We calculated Poisson's ratio and Debye temperature for 16 crystals of space group R-3m that contain platinum with PET-OMat-S. UPET 0.3.1 was used for all runs. The results are listed below.

```
crystal     Poisson's ratio  elastic Debye temperature (K)
Cu4Pt                 0.330                         327.89
Pt4GeTe5              0.341                         202.16
Pt4GeSe5              0.374                         206.40
Pt4GeS5               0.377                         228.36
Fe6CoPt               0.295                         407.16
Cu6Pt                 0.335                         329.31
Sr2Pd3Pt              0.323                         235.84
AlPt                  0.397                         234.11
Li3Fe3PtO8            0.297                         448.29
CoNiPt2               0.300                         341.94
AlCu2Pt               0.333                         326.07
AgPt                  0.343                         250.63
CoNi2Pt               0.300                         402.25
Cu2AgPt               0.349                         276.69
Ni2PtSi4              0.336                         395.95
Al4NiPtRu2            0.298                         442.02
```

In most cases, the crystal with the higher Poisson's ratio has the lower Debye temperature. An exception: Ni2PtSi4 has a higher Poisson's ratio than Sr2Pd3Pt (0.336 against 0.323), yet its Debye temperature of 395.95 K is higher than the 235.84 K of Sr2Pd3Pt. The Poisson's ratio is 0.297 for Li3Fe3PtO8 and 0.300 for CoNiPt2, almost equal. The Debye temperature, however, is 448.29 K and 341.94 K. The highest Poisson's ratio is found for AlPt, with 0.397. The lowest is found for Fe6CoPt, with 0.295.